Crystals that contain molybdenum and their calculated bulk modulus, maximum zone-centre phonon frequency without LO shift and Debye temperature

Calculations with MACE-MPA-0 in MACE give the bulk modulus, maximum zone-centre phonon frequency without LO shift and Debye temperature for the 17 crystals that contain molybdenum in the table below.

```
crystal            bulk modulus (GPa)  max. phonon at Γ, no LO shift (cm⁻¹)  elastic Debye temperature (K)
CrMo3C2N2 (P-3m1)                 386                                   611                            685
TiMo3N4 (P2/m)                    372                                   606                            704
CrMo2N3 (R32)                     354                                   597                            694
TiMo3N4 (P-3m1)                   395                                   589                            727
W4MoN5 (P-6m2)                    476                                   582                            579
Hf4MoN5 (R-3m)                    271                                   470                            437
Zr2TiMo2N5 (R-3m)                 245                                   466                            526
Zr4W3MoSi8 (Pm)                   180                                   440                            413
WMoSi4 (P4/nmm)                   277                                   402                            671
HfMoSi4 (P4/mmm)                  179                                   376                            562
TiCo4Mo (R-3m)                    178                                   350                            437
Ti3Al8Mo (Amm2)                   131                                   339                            546
Ta4CoRuMo2 (R-3m)                 274                                   231                            379
TaNbMo2 (P2/m)                    253                                   220                            341
Ni6WMo (P-6m2)                    210                                   219                            414
TiNi3Ru3Mo (P4mm)                 217                                   201                            430
MoPb2 (P6_422)                     71                                   130                            185
```

In most of the table, the maximum zone-centre phonon frequency without LO shift grows with the Debye temperature, so that a higher Debye temperature tends to come with a higher maximum zone-centre phonon frequency without LO shift. One exception: Ti3Al8Mo has a higher Debye temperature than Zr4W3MoSi8 (546 K against 413 K), while its maximum zone-centre phonon frequency without LO shift is lower (339 cm⁻¹ against 440 cm⁻¹). The same kind of exception appears with HfMoSi4 and Hf4MoN5. Here HfMoSi4 is the one with the higher Debye temperature, 562 K as opposed to 437 K, yet the maximum zone-centre phonon frequency without LO shift of HfMoSi4, 376 cm⁻¹, is lower than the 470 cm⁻¹ found for Hf4MoN5. Of all the crystals in the table, CrMo3C2N2 has the highest maximum zone-centre phonon frequency without LO shift, 611 cm⁻¹, and MoPb2 the lowest, 130 cm⁻¹.